Computed degree of spin polarisation near the Fermi level, net spin moment per atom and Fermi velocity for crystals of two elements

Listed below are 10 crystals of two elements together with their degree of spin polarisation near the Fermi level, net spin moment per atom and Fermi velocity. These quantities were computed at the PBE level, and PySCF was used for all calculations. The atomic positions and cell parameters had been optimized with PBEsol before these calculations were performed.

| crystal | structure | degree of spin polarisation (%) | net moment per atom (μB) | mean Fermi velocity (×10⁵ m/s) |
|---|---|---|---|---|
| CrSb | NiAs type | 26.3 | 1.3 | 4.975 |
| GdZn | CsCl type | 18.4 | 3.9 | 4.547 |
| FeGe | zinc blende | 69.4 | 1.0 | 2.540 |
| CoCl3 | ReO3 type | 78.4 | 0.6 | 2.315 |
| CrN | rock salt | 70.8 | 1.2 | 2.268 |
| NdCd | CsCl type | 69.6 | 2.0 | 2.190 |
| CoF3 | ReO3 type | 70.0 | 0.8 | 2.169 |
| CoH3 | ReO3 type | 78.7 | 0.3 | 1.878 |
| DyAs | rock salt | 94.7 | 2.6 | 0.674 |
| ErMg | CsCl type | 84.1 | 1.3 | 0.668 |

A higher Fermi velocity is generally accompanied by a lower degree of spin polarisation near the Fermi level, although the trend is not strict. A deviation is observed for CoCl3 compared with NdCd. Its Fermi velocity is higher (2.315 ×10⁵ m/s against 2.190 ×10⁵ m/s), but its degree of spin polarisation near the Fermi level (78.4 %) is higher than that of NdCd (69.6 %). Among the crystals considered, CrSb has the highest Fermi velocity, at 4.975 ×10⁵ m/s, while the lowest Fermi velocity, 0.668 ×10⁵ m/s, is obtained for ErMg.